## Formation energy and volume per atom for a set of crystals of space group P3m1

We consider 17 crystals of space group P3m1. Their formation energy and volume per atom, given in the table, are results of PET-MAD-S 1.6 calculations carried out in UPET 0.3.1.

```
crystal      formation energy (eV/atom)  volume per atom (Å³)
Ti2W3CN4                          -0.92                  10.0
ScAl2InN4                         -1.22                  12.7
Si2C                               0.21                  12.7
ZrCdN2                            -0.95                  13.9
Si3C                               0.28                  14.5
ScIn5N6                           -0.42                  15.4
Ti2GeSnC2                          0.12                  16.7
GaAs3N4                            0.41                  16.9
Be2CdHgS4                         -0.74                  19.7
InHgPt                            -0.30                  22.3
Si6Ge9Sn                           0.04                  22.4
Si2Ge3Sn3                          0.09                  26.6
MgZnTeSe                          -0.91                  27.8
BaCaY2Mg8                         -0.10                  28.6
Mg3TeSe2                          -1.32                  28.7
MgZn5Hg2Te8                       -0.54                  30.8
K2Mg2SbP                          -0.53                  34.8
```

The largest volume per atom in the table belongs to K2Mg2SbP (34.8 Å³), the smallest to Ti2W3CN4 (10.0 Å³). No clear tendency links the formation energy with the volume per atom in this set of crystals. Grouping the table, we obtain a mean volume per atom of 30.1 Å³ for the 5 crystals that contain magnesium and of 17.0 Å³ for all others. For Ti2W3CN4 and MgZnTeSe, the formation energies are nearly equal (-0.92 eV/atom, -0.91 eV/atom), whereas the volumes per atom, 10.0 Å³ and 27.8 Å³, differ markedly.